Density and volume per atom of crystals of space group R3m that contain arsenic

The table lists density and volume per atom for 9 crystals of space group R3m that contain arsenic, calculated with PBE+D3(BJ) in CP2K.

```
crystal,density (g/cm³),volume per atom (Å³)
Ga5Sb4As,5.4,27.899
SbAsTe2Se,6.4,27.648
Ga2In5As6P,5.3,26.800
CdSiAs2,4.8,24.930
InBSbAs,5.8,23.268
GaAlAs2,4.5,22.880
AlBSbAs,4.6,20.933
GaBSbAs,5.6,20.613
InBAsN,5.9,15.060
```

Knowing the volume per atom of an entry says little about its density in this table. The density of a crystal is its mean atomic mass over its volume per atom. For mass in u and volume in Å³, the factor 1.6605 converts the result to g/cm³. Replacing one element by its heavier group neighbours gives no steady trend in volume per atom: AlBSbAs 20.933 Å³, GaBSbAs 20.613 Å³, InBSbAs 23.268 Å³.